# Computed Sommerfeld coefficient and maximum instantaneous d-shell moment across crystals that contain hafnium

Here are 15 crystals that contain hafnium, with their Sommerfeld coefficient and maximum instantaneous d-shell moment as calculated with PBEsol+DMFT using w2dynamics. These values rest on structures that had already been relaxed with a different method, r2SCAN. The DMFT results are for the paramagnetic state at 600 K. The column for mean atomic mass is the exception here: it is read off the formula, not computed.

```
crystal     structure  Sommerfeld coefficient γ (mJ/(K²·mol of atoms))  max. instantaneous moment of a d shell (μB)  mean atomic mass (u)
HfV2SiC4         P3m1                                             1.24                                        1.732                  44.6
HfNbO4        P-42_1m                                             5.69                                        1.488                  55.9
HfCuN2           P3m1                                             1.76                                        0.421                  67.5
HfNi2Si2       I4/mmm                                             1.16                                        0.963                  70.4
HfNiSi2        Pmn2_1                                             0.73                                        0.974                  73.3
HfNbN2           Pmm2                                             1.46                                        1.579                  74.9
HfTiO            P2/m                                             0.84                                        1.555                  80.8
HfTa2NbN4        Pmm2                                             1.10                                        1.579                  86.2
ZrHf2TiO2        C2/m                                             0.69                                        1.534                  88.0
Hf2Al3Rh         R-3m                                             1.95                                        1.185                  90.1
Zr3Hf4TiO4         Cm                                             0.68                                        1.489                  91.6
HfTiGe         P4/nmm                                             1.95                                        1.642                  99.7
HfMoSi           Fmmm                                             1.56                                        1.777                 100.8
Hf2Ni          I4/mcm                                             2.05                                        1.043                 138.6
Hf2Co          I4/mcm                                             2.83                                        1.433                 138.6
```

Set side by side, the mean atomic masses and Sommerfeld coefficients in the table do not follow each other in any obvious way. For Sommerfeld coefficient, the 3 crystals that contain niobium average 2.75 mJ/(K²·mol of atoms), against 1.45 mJ/(K²·mol of atoms) for the others. Looking at Sommerfeld coefficient alone, HfNbO4 leads with 5.69 mJ/(K²·mol of atoms), and Zr3Hf4TiO4 trails with 0.68 mJ/(K²·mol of atoms).